# Point defects in crystals that contain cobalt: maximum atomic spin moment, density of states near the Fermi level and change in volume per atom

Here we compare 13 point defects in crystals that contain cobalt. We calculate their maximum atomic spin moment, density of states near the Fermi level and change in volume per atom with PBE, using the unnamed plane-wave code.

| crystal | crystal structure | defect | max. spin moment of an atom (μB) | DOS within 0.4 eV of the Fermi level (states/eV per atom) | change in volume (%) |
|---|---|---|---|---|---|
| Al6CoRh3Ru2 | Pmmm | 16.7% Fe | 1.7 | 0.42 | -0.604 |
| Al3CoNiPt | C2/m | Ir-doped, cell of 24 atoms | 0.7 | 0.51 | -0.560 |
| CrCo2Si | Heusler | Ga-doped, cell of 32 atoms | 1.9 | 0.64 | 0.564 |
| Fe3Co5Pt2 | P4/mmm | 16.7% Ga | 2.8 | 0.86 | 0.265 |
| Fe6Co5Ni | Pmmm | 10% Zn | 2.8 | 0.88 | 0.823 |
| Fe3Co4Ni5 | Pmmm | 10% Ga | 2.7 | 0.90 | 0.960 |
| Co3Mo | P6_3/mmc | Fe-doped, cell of 24 atoms | 0.5 | 0.94 | 0.046 |
| FeCo3B2 | Fmm2 | Ru-doped, cell of 36 atoms | 2.1 | 0.94 | 1.109 |
| CoNiCu2 | Cm | Ir-doped, cell of 24 atoms | 1.8 | 1.00 | 1.641 |
| TaNb2Co8Ni | Pmm2 | 12.5% Mn | 1.6 | 1.02 | 0.543 |
| MnCoNiPd | Pmmm | 25% Zn | 3.4 | 1.07 | 1.454 |
| MnFe2Co | P2/m | 6.25% Ni | 2.4 | 1.22 | 0.301 |
| Co3Ni2Pt3 | R3m | 8.33% Cu | 2.0 | 1.23 | -1.070 |

Across the table, the density of states near the Fermi level and the maximum atomic spin moment vary without a clear pattern between them. We find the highest density of states near the Fermi level for Co3Ni2Pt3 with 8.33% Cu, at 1.23 states/eV per atom, and the lowest density of states near the Fermi level for Al6CoRh3Ru2 with 16.7% Fe, at 0.42 states/eV per atom.